Films that contain mercury: calculated minimum direct gap, ionisation energy and electron affinity

The minimum direct gap, ionisation energy and electron affinity of 8 films that contain mercury were determined by PBE+D3 calculations in SIESTA and are presented below. The crystal structures were relaxed beforehand with PBEsol.

| crystal | crystal structure | film | minimum direct gap (eV) | ionisation energy (eV) | electron affinity (eV) |
|---|---|---|---|---|---|
| Cd2HgF6(100) | Immm | 7.7 Å | 2.4 | 6.956 | 4.6 |
| MgZn3HgS5(11-20) | R3m | 3.9 Å | 2.8 | 6.001 | 3.2 |
| Mg2Cd2HgS5(11-20) | R3m | 8.2 Å | 2.1 | 5.848 | 3.8 |
| ZnHgO2(11-20) | P3m1 | 5.0 Å | 1.7 | 5.751 | 4.2 |
| MgHg4S5(100) | I-4m2 | 8.3 Å | 1.3 | 5.510 | 4.2 |
| ZnHgTeSe(11-20) | P3m1 | 6.5 Å | 1.7 | 5.498 | 3.8 |
| Hg2TeSe(11-20) | R3m | 9.0 Å | 0.9 | 5.008 | 4.1 |
| Hg5Te4S(100) | Imm2 | 6.8 Å | 1.2 | 5.001 | 3.8 |

Among the crystals considered, MgZn3HgS5(11-20) has the largest minimum direct gap (2.8 eV), while Hg2TeSe(11-20) has the smallest (0.9 eV). Crystals with a larger minimum direct gap tend to have a higher ionisation energy. This tendency is not without exceptions. Although MgZn3HgS5(11-20) has the larger minimum direct gap (2.8 eV against 2.4 eV for Cd2HgF6(100)), its ionisation energy of 6.001 eV is lower than that of Cd2HgF6(100), 6.956 eV. Crystals that contain tellurium, 3 in number, show a mean minimum direct gap of 1.3 eV, whereas the others show a mean of 2.1 eV.